**Crystals that contain platinum: volume per atom and maximum atomic spin moment**

Using r2SCAN in the unnamed code, we calculated the volume per atom and maximum atomic spin moment of 9 crystals that contain platinum, and the results are listed below. Unlike the other columns, the mean atomic mass comes straight from the formula rather than from the calculations.

| crystal | structure | volume per atom (Å³) | max. spin moment of an atom (μB) | mean atomic mass (u) |
|---|---|---|---|---|
| Mn4Ni7Pt5 | Cmm2 | 12.91 | 3.8 | 100.4 |
| CrPt4 | I4/m | 15.02 | 3.2 | 166.5 |
| Fe2PtSi | F-43m | 12.70 | 3.1 | 83.7 |
| MnPt3 | Cu3Au type | 14.94 | 4.1 | 160.0 |
| Co2NiPt5 | I4/mmm | 13.97 | 2.2 | 144.0 |
| Fe5Co4Pt | P4/mmm | 11.96 | 3.2 | 71.0 |
| Mn2CoNi12Pt | I4/mmm | 11.27 | 3.6 | 66.8 |
| Co2Ni5Pt | I4/mmm | 11.38 | 2.0 | 75.8 |
| NiPt | P4/mmm | 13.11 | 1.0 | 126.9 |

For volume per atom, the extremes are CrPt4 (15.02 Å³), with the largest value, and Mn2CoNi12Pt (11.27 Å³), with the smallest value. A higher mean atomic mass mostly comes with a larger volume per atom in this table, though not in every case. Exceptions exist. Take Co2Ni5Pt: its mean atomic mass, 75.8 u, is higher than that of Fe5Co4Pt, 71.0 u. Yet its volume per atom, 11.38 Å³, is smaller than that of Fe5Co4Pt, 11.96 Å³.